**Tabulated band gap, electron affinity and ionisation energy of single layers**

The following table contains calculated values of the band gap, electron affinity and ionisation energy for 14 single layers. The calculations were performed in VASP 6.6.1 with revTPSS. Structural relaxation was carried out in advance with PBEsol, not with the method used for the values reported here.

```
crystal  band gap (eV)  electron affinity (eV)  ionisation energy (eV)
Al2PN             1.07                   3.490                    4.56
ScSbS3            1.78                   4.274                    6.06
CrSnTe3           0.22                   4.568                    4.79
AlP               2.62                   2.793                    5.41
AgBr              1.96                   4.436                    6.40
Al4PN3            1.87                   3.059                    4.93
Al4P3N            1.49                   3.799                    5.28
GaSbS3            1.32                   4.635                    5.96
AuBr              0.41                   5.521                    5.93
LiBr              5.76                   1.644                    7.41
SnSe              0.84                   3.338                    4.18
AlN               3.15                   2.217                    5.36
CuBr              1.72                   3.504                    5.22
CrGeTe3           0.26                   4.605                    4.86
```

In general, crystals with a larger band gap have a smaller electron affinity, although the relation is not strict. This does not hold for AgBr and SnSe. The band gap is 1.96 eV for AgBr and 0.84 eV for SnSe, whereas the electron affinity is 4.436 eV for AgBr and 3.338 eV for SnSe, so that the electron affinity of AgBr is larger. The electron affinity ranges from 1.644 eV for LiBr to 5.521 eV for AuBr.